The table lists volume per atom, Grüneisen parameter, formation energy and heat capacity at 300 K for 9 crystals that contain copper, calculated with PET-OMAD-S in UPET.

\begin{tabular}{lrrrrr}
\hline
crystal & structure & volume per atom (Å³) & Grüneisen parameter at 300 K & formation energy (eV/atom) & isobaric heat capacity at 300 K (J/(K·mol of atoms)) \\
\hline
Cu2ZnSnS4 & I-42m & 19.4 & 0.87 & -0.4901 & 22.92 \\
Cu2ZnSnSe4 & I-42m & 22.6 & 0.88 & -0.3647 & 23.98 \\
TlCuSe2 & I-42d & 25.1 & 0.91 & -0.2055 & 24.25 \\
ScCuAs2 & P4/nmm & 16.4 & 1.37 & -0.7593 & 23.98 \\
Cu4I3Br & P-43m & 25.2 & 1.40 & -0.2573 & 24.73 \\
ScCuSn & half-Heusler & 19.4 & 1.62 & -0.6093 & 24.00 \\
Y3Cu2Au & P-3m1 & 20.9 & 1.64 & -0.4380 & 24.86 \\
Cu3Ir & Cu3Au type & 12.1 & 2.28 & 0.1252 & 24.21 \\
Cu3Sn & Cu3Au type & 13.8 & 2.83 & 0.0131 & 25.57 \\
\hline
\end{tabular}

On the whole, heat capacity at 300 K and Grüneisen parameter rise together in this table: where the heat capacity at 300 K is higher, the Grüneisen parameter is mostly larger too. The comparison of TlCuSe2 with ScCuSn runs against the tendency: the heat capacity at 300 K of TlCuSe2 is higher (24.25 J/(K·mol of atoms) against 24.00 J/(K·mol of atoms)), whereas its Grüneisen parameter is smaller (0.91 against 1.62). Although the heat capacity at 300 K of TlCuSe2 (24.25 J/(K·mol of atoms)) is close to that of Cu3Ir (24.21 J/(K·mol of atoms)), the two differ noticeably in Grüneisen parameter, with 0.91 against 2.28.